The following density and volume per atom values were obtained from UPET calculations with PET-OMat-S+D3(BJ). The set comprised 11 crystals of space group P-4m2. Unlike the other columns, the mean atomic mass came directly from the composition.

| crystal | mean atomic mass (u) | density (g/cm³) | volume per atom (Å³) |
|---|---|---|---|
| Zn3CdO4 | 47 | 5.89 | 13.1 |
| ZnCdO2 | 52 | 6.13 | 14.2 |
| ZnHgI4 | 129 | 5.66 | 37.8 |
| Zn3CdSe4 | 78 | 5.38 | 24.1 |
| ZrHf3O8 | 63 | 9.41 | 11.1 |
| Zn2BeHgTe4 | 106 | 6.29 | 28.1 |
| CsKMgSe2 | 71 | 3.51 | 33.5 |
| MgAu2F12 | 43 | 4.57 | 15.7 |
| ScInN2 | 47 | 5.19 | 15.0 |
| Al2SbAs | 63 | 4.03 | 25.8 |
| Zn3CdS4 | 55 | 4.36 | 20.8 |

A higher mean atomic mass mostly went together with a larger volume per atom. ZrHf3O8 and MgAu2F12 went against this trend. ZrHf3O8 had the higher mean atomic mass of the two (63 u against 43 u), yet its volume per atom was smaller: 11.1 Å³ against 15.7 Å³.